Band gaps of crystals of space group P-42_1m

The band gaps shown here for 10 crystals of space group P-42_1m are calculated values. SIESTA was used, with LDA as the method. Prior to these calculations, the structures were relaxed with PBEsol. The mean atomic mass column is obtained from the formula alone, not from the calculations.

| crystal | band gap (eV) | mean atomic mass (u) |
|---|---|---|
| YAgTe2 | 0.861 | 113.0 |
| WS3 | 0.000 | 70.0 |
| WO3 | 0.925 | 58.0 |
| TaNbO4 | 0.000 | 56.3 |
| MgTa2O6 | 3.008 | 53.6 |
| TaVO4 | 0.000 | 49.3 |
| TiTaO4 | 0.000 | 48.8 |
| HfTiO4 | 2.289 | 48.4 |
| NbVO4 | 0.000 | 34.6 |
| Y2Si3N4O3 | 2.666 | 30.5 |

Between band gap and mean atomic mass, no clear connection can be made out for these crystals.